### Crystals of space group Pmmn, calculated minimum direct gap and mean nearest-neighbour distance

Using CP2K with LDA, we computed the minimum direct gap and mean nearest-neighbour distance of 7 crystals of space group Pmmn. The table gives the values.

| crystal | minimum direct gap (eV) | mean nearest-neighbour distance (Å) |
|---|---|---|
| ZrTiO4 | 2.2 | 1.97 |
| AlClO | 6.0 | 1.99 |
| MgZnO2 | 2.2 | 2.10 |
| ZrNCl | 1.8 | 2.27 |
| ZrBrN | 1.7 | 2.32 |
| ZrIN | 1.1 | 2.39 |
| GaSBr | 1.3 | 2.43 |

The mean nearest-neighbour distance was largest for GaSBr (2.43 Å) and smallest for ZrTiO4 (1.97 Å). The minimum direct gap and the mean nearest-neighbour distance mostly moved in opposite directions: where the minimum direct gap was larger, the mean nearest-neighbour distance was usually smaller. The trend did not hold for AlClO and ZrTiO4: AlClO had the larger minimum direct gap (6.0 eV, against 2.2 eV for ZrTiO4), but its mean nearest-neighbour distance, 1.99 Å, was larger than that of ZrTiO4, 1.97 Å.